The table lists the Fermi velocity, volume per atom, density of states near the Fermi level and density of 18 crystals that contain gold, calculated with rev-vdW-DF2 in VASP.

| crystal | structure | mean Fermi velocity (×10⁵ m/s) | volume per atom (Å³) | DOS within 0.2 eV of the Fermi level (states/eV per atom) | density (g/cm³) |
|---|---|---|---|---|---|
| TlAuAsCl | P3m1 | 3.064 | 31.1 | 0.56 | 6.83 |
| AuS2 | Fmmm | 2.970 | 21.9 | 1.02 | 6.60 |
| AlAuIN | R3m | 6.351 | 20.5 | 0.33 | 7.38 |
| CuAu2Sn | P-6m2 | 9.248 | 20.0 | 0.34 | 11.96 |
| InAuSi | I4mm | 9.463 | 20.0 | 0.46 | 9.43 |
| MgAgAuSn | F-43m | 8.906 | 19.5 | 0.33 | 9.52 |
| AuBIN | P3m1 | 2.299 | 18.8 | 0.26 | 7.72 |
| InAgAu2 | Pmm2 | 11.867 | 18.6 | 0.27 | 13.75 |
| Al2Au | antifluorite | 10.876 | 18.3 | 0.31 | 7.59 |
| InAu2Pd | Pmmm | 6.356 | 17.5 | 0.47 | 14.55 |
| InCuAu2 | Pmmm | 11.274 | 17.1 | 0.30 | 13.86 |
| InNiAu2 | Pmmm | 4.949 | 16.6 | 0.59 | 14.21 |
| AuO2 | Fmmm | 2.375 | 16.5 | 0.80 | 7.67 |
| ZnAu | CsCl type | 14.597 | 15.8 | 0.24 | 13.75 |
| TlAuO2 | P4mm | 3.614 | 15.5 | 0.73 | 11.64 |
| AuN2 | Fmmm | 3.782 | 15.4 | 0.66 | 8.10 |
| Cu2AgAu | I4/mmm | 11.097 | 14.6 | 0.29 | 12.29 |
| InAuO2 | P4mm | 2.207 | 14.1 | 0.61 | 10.11 |

Crystals with a higher density of states near the Fermi level tend to have a lower Fermi velocity. The tendency does not hold for InAuSi and AuBIN. The density of states near the Fermi level of InAuSi, 0.46 states/eV per atom, is higher than that of AuBIN, 0.26 states/eV per atom, but its Fermi velocity, 9.463 ×10⁵ m/s, is higher than the 2.299 ×10⁵ m/s of AuBIN. The 3 crystals that contain oxygen have a mean density of states near the Fermi level of 0.71 states/eV per atom. For the others the mean is 0.43 states/eV per atom. The density of states near the Fermi level ranges from 0.24 states/eV per atom for ZnAu to 1.02 states/eV per atom for AuS2.